# Calculated band gaps of crystals that contain sulfur

For this exercise we took 10 crystals that contain sulfur and calculated their band gaps with r2SCAN+rVV10+SOC, using the unnamed plane-wave code. The results are in the table. Before these calculations, the crystal structures had been relaxed with r2SCAN. The mean atomic mass depended only on the formula, so it was not part of the calculated results.

\begin{tabular}{lrrr}
\hline
crystal & structure & band gap (eV) & mean atomic mass (u) \\
\hline
Sn3PbSeS3 & Imma & 0.0 & 92.3 \\
TiS2 & Pca2\_1 & 0.5 & 37.3 \\
ZrS2 & Pca2\_1 & 1.2 & 51.8 \\
Sn3PbSeS3 & Pm-3m & 0.0 & 92.3 \\
Mg2Zn4Te3S3 & Cm & 0.9 & 65.8 \\
MgZn5Te3S3 & P31m & 0.4 & 69.2 \\
Sn3PbSeS3 & P4/mmm & 0.0 & 92.3 \\
Mg4Zn2Te3S3 & Cm & 1.4 & 58.9 \\
HfS2 & Pca2\_1 & 1.4 & 80.9 \\
Sn3PbSeS3 & Immm & 0.0 & 92.3 \\
\hline
\end{tabular}

For the series TiS2 0.5 eV, ZrS2 1.2 eV, HfS2 1.4 eV, we replaced one element by the next one down its group. The band gap went up at every step. When we sorted the crystals by mean atomic mass, the band gap mostly went the other way: where the mean atomic mass was higher, the band gap was usually smaller. The trend breaks for HfS2 and TiS2. Although the mean atomic mass of HfS2 is higher (80.9 u, compared with 37.3 u for TiS2), the band gap of HfS2 is larger (1.4 eV, compared with 0.5 eV). Among the crystals, 4 contain lead. Their mean band gap was 0.0 eV, while the others had a mean band gap of 1.0 eV.